## Crystals of three elements with their computed bulk modulus, formation energy, longitudinal speed of sound and elastic constant C44

Here you will find 16 crystals of three elements with their bulk modulus, formation energy, longitudinal speed of sound and elastic constant C44, each value calculated using PET-MAD-S 1.6 as implemented in UPET.

| crystal | structure | bulk modulus (GPa) | formation energy (eV/atom) | longitudinal speed of sound (km/s) | C44 (GPa) |
|---|---|---|---|---|---|
| KYS2 | R-3m | 46.2 | -2.24 | 5.350 | 29.4 |
| Mg3Hg2Se5 | I-4m2 | 47.0 | -0.98 | 3.626 | 24.2 |
| In2AsP | P-4m2 | 60.2 | -0.37 | 4.316 | 37.0 |
| InB3As4 | P-43m | 101.2 | 0.17 | 5.891 | 77.6 |
| Ti4Al5Ag | P4/mmm | 107.1 | -0.38 | 6.409 | 78.3 |
| Ru3SiGe4 | P3m1 | 120.3 | 0.07 | 4.811 | 28.8 |
| Si7Ge3C4 | R3m | 124.9 | 0.28 | 7.663 | 76.8 |
| Nb6AlIn | Pm-3 | 133.7 | -0.14 | 4.930 | 42.1 |
| V2SeS | P-6m2 | 136.9 | -0.79 | 6.534 | 140.5 |
| Cu2PdH2 | I4/mmm | 137.1 | 0.06 | 4.556 | 47.1 |
| TiTaSi2 | R-3m | 139.3 | -0.31 | 5.433 | 113.0 |
| Nb2SeS | P-6m2 | 146.5 | -0.89 | 5.923 | 148.3 |
| WSiGe | I4mm | 188.9 | -0.06 | 5.933 | 151.9 |
| Sc3In2N5 | R-3m | 193.7 | -1.31 | 7.646 | 99.8 |
| PtRhRu2 | P4mm | 258.1 | 0.01 | 5.475 | 153.5 |
| Ta2VN3 | P-6m2 | 298.3 | -1.34 | 7.016 | 219.2 |

The highest bulk modulus in the table belongs to Ta2VN3, at 298.3 GPa. At the other end, KYS2 has the lowest bulk modulus, at 46.2 GPa. Crystals with a higher bulk modulus tend to have a higher elastic constant C44 as well, though the trend has exceptions. There are exceptions, Nb6AlIn among them. Its bulk modulus (133.7 GPa) is higher than that of InB3As4 (101.2 GPa), while its elastic constant C44 (42.1 GPa) is lower than that of InB3As4 (77.6 GPa).